For 14 crystals of the CsCl type, the following table gives the maximum zone-centre phonon frequency without LO shift and density of states near the Fermi level as calculated with AM05 in SIESTA.

\begin{tabular}{lrr}
\hline
crystal & max. phonon at Γ, no LO shift (cm⁻¹) & DOS within 0.2 eV of the Fermi level (states/eV per atom) \\
\hline
RuSi & 252.20 & 0.11 \\
ZnAu & 175.65 & 0.23 \\
MgAg & 227.22 & 0.29 \\
MgIn & 185.04 & 0.40 \\
LiMg & 354.75 & 0.41 \\
YCu & 163.24 & 0.58 \\
NbMo & 261.90 & 0.58 \\
TaMo & 230.19 & 0.60 \\
GaCo & 254.72 & 0.61 \\
AlRu & 328.38 & 0.78 \\
YMg & 236.83 & 1.25 \\
PtRu & 174.83 & 1.41 \\
FePd & 185.53 & 1.54 \\
CoMo & 131.67 & 1.79 \\
\hline
\end{tabular}

The maximum zone-centre phonon frequency without LO shift ranges from 131.67 cm⁻¹ for CoMo to 354.75 cm⁻¹ for LiMg. Comparing the maximum zone-centre phonon frequency without LO shift with the density of states near the Fermi level, we see no consistent pattern in this table. MgIn and FePd have nearly the same maximum zone-centre phonon frequency without LO shift, 185.04 cm⁻¹ and 185.53 cm⁻¹, but their density of states near the Fermi level differs clearly: 0.40 states/eV per atom against 1.54 states/eV per atom.